Computed formation energy, volume per atom and density, crystals of space group Pmm2

The formation energy, volume per atom and density shown here were calculated for 6 crystals of space group Pmm2 with ABINIT 10.8.3 at the PBE+D3(BJ) level. The mean atomic mass is not a calculated result. It follows from the chemical formula.

| crystal | formation energy (eV/atom) | mean atomic mass (u) | volume per atom (Å³) | density (g/cm³) |
|---|---|---|---|---|
| CuAuICl | -0.10 | 105.7 | 23.7 | 7.418 |
| NaAuICl | -0.83 | 95.6 | 26.7 | 5.951 |
| LiAuICl | -0.83 | 91.6 | 26.3 | 5.785 |
| SrPbAsI | -0.70 | 124.2 | 45.2 | 4.561 |
| SrPbPI | -0.69 | 113.2 | 43.1 | 4.361 |
| AlB3PN3 | -0.53 | 16.6 | 11.5 | 2.389 |

- At 45.2 Å³, the volume per atom of SrPbAsI is the largest in the table. At 11.5 Å³, that of AlB3PN3 is the smallest.
- For most crystals, the larger the volume per atom, the higher the mean atomic mass.
- The trend does not always hold. NaAuICl has a larger volume per atom than CuAuICl (26.7 Å³ against 23.7 Å³), yet its mean atomic mass is lower: 95.6 u compared with 105.7 u.